Worked example: minimum direct gaps of crystals of space group Imm2

Using VASP at the LDA level, we computed the minimum direct gaps of 19 crystals of space group Imm2. The table collects these results. Before the calculations, all structures were relaxed with a different method, r2SCAN. No calculation is behind the mean atomic mass. The formula of each crystal determines it.

\begin{tabular}{lrr}
\hline
crystal & mean atomic mass (u) & minimum direct gap (eV) \\
\hline
Cd3Te2Se & 111.9 & 0.28 \\
MgZn2Te3 & 89.6 & 1.35 \\
Al2Ga3Sb5 & 87.2 & 0.38 \\
MgHg2S3 & 86.9 & 0.42 \\
BeHg2S3 & 84.4 & 0.41 \\
Cd3SeS2 & 80.1 & 0.59 \\
Al4GaSb5 & 78.6 & 0.93 \\
Sn2SeS3 & 68.8 & 0.62 \\
Mg2Zn2CdSe5 & 68.7 & 1.22 \\
SiGe5 & 65.2 & 0.39 \\
Al2Ga3As5 & 63.8 & 0.86 \\
Ga5AsP3N & 53.0 & 0.41 \\
Mg2Zn2CdS5 & 45.2 & 1.90 \\
Al2Ga3P5 & 41.8 & 1.49 \\
HfSi2SnO8 & 40.1 & 2.92 \\
SiGeSn2O8 & 38.8 & 1.73 \\
Zr2SiGeO8 & 34.3 & 2.26 \\
LaScAl2O6 & 33.4 & 3.57 \\
Al2Ga3N5 & 33.3 & 2.52 \\
\hline
\end{tabular}

The minimum direct gap is largest for LaScAl2O6, at 3.57 eV, and smallest for Cd3Te2Se, at 0.28 eV. In most cases, the crystal with the higher mean atomic mass has the smaller minimum direct gap. Compare MgZn2Te3 with SiGe5. Although MgZn2Te3 has the higher mean atomic mass of the two (89.6 u against 65.2 u), its minimum direct gap of 1.35 eV is larger than the 0.39 eV of SiGe5. Compare also Al4GaSb5 with Ga5AsP3N. With 78.6 u against 53.0 u, Al4GaSb5 has the higher mean atomic mass, while its minimum direct gap is larger: 0.93 eV for Al4GaSb5 and 0.41 eV for Ga5AsP3N. Split the table into the 4 crystals that contain oxygen and the rest. The mean minimum direct gap is 2.62 eV in the first group and 0.92 eV in the second. Along Al2Ga3N5 2.52 eV, Al2Ga3P5 1.49 eV, Al2Ga3As5 0.86 eV, Al2Ga3Sb5 0.38 eV, where a single element is replaced by the next one down its group, the minimum direct gap decreases steadily.